The table lists the density of states near the Fermi level and distance to the site's neighbours of 19 point defects in crystals that contain nickel, calculated with PBEsol in VASP 6.6.1.

```
crystal      crystal structure                                             defect  DOS within 0.4 eV of the Fermi level (states/eV per atom)  mean distance to neighbours (Å)
NiPtIr2Si4                  Pm                         Au-doped, cell of 32 atoms                                                       0.24                             2.63
NiPdGe                  P4/nmm                                             25% Co                                                       0.26                             2.42
Al4Ni3                    C2/m                                           16.7% Pd                                                       0.26                             2.69
CoNi3Si8                 Pm-3m                                           12.5% As                                                       0.28                             2.40
Zr2NiAs2              P6_3/mmc                                             25% Sc                                                       0.31                             2.83
Ni3IrSi2Ge2                 Pm                                           12.5% As                                                       0.31                             2.46
Al4Ni3Cu                  R-3m                                           6.25% Ga                                                       0.33                             2.66
NiAg2Sn                 P4/nmm                                             25% Cd                                                       0.41                             2.92
AlNiCu2                   P2/m  12.5% Au, +3.6% biaxial strain in the (010) plane                                                       0.45                             2.65
In5Ni6Cu                  Pmm2                                             10% Pb                                                       0.51                             2.59
Co2NiS4                 spinel                                            12.5% P                                                       0.56                             2.23
TlNi2S2                 I4/mmm                         Cl-doped, cell of 25 atoms                                                       0.66                             3.07
CaNi2              cubic Laves                         Sr-doped, cell of 24 atoms                                                       0.79                             3.00
FeNi                    P4/mmm                                           12.5% Cu                                                       0.81                             2.49
Co3Ni3Sb2                 P4mm                                           8.33% Cu                                                       0.87                             2.60
Fe3Co2Ni                P4/mmm                                           16.7% Pt                                                       0.95                             2.69
Fe5Co2Ni3               P4/mmm                                             10% Zn                                                       0.99                             2.49
FeCo2Ni                 P4/mmm                                             25% Cu                                                       1.09                             2.47
MnFeCo3Ni3               P-4m2                                           16.7% Cu                                                       1.10                             2.47
```

The highest density of states near the Fermi level in the table belongs to MnFeCo3Ni3 with 16.7% Cu (1.10 states/eV per atom), the lowest density of states near the Fermi level to Au-doped NiPtIr2Si4 (0.24 states/eV per atom). Neither a rising nor a falling trend of the distance to the site's neighbours with the density of states near the Fermi level can be identified in these data. Separating the 5 crystals that contain iron from the others gives mean densities of states near the Fermi level of 0.99 states/eV per atom and 0.45 states/eV per atom, respectively.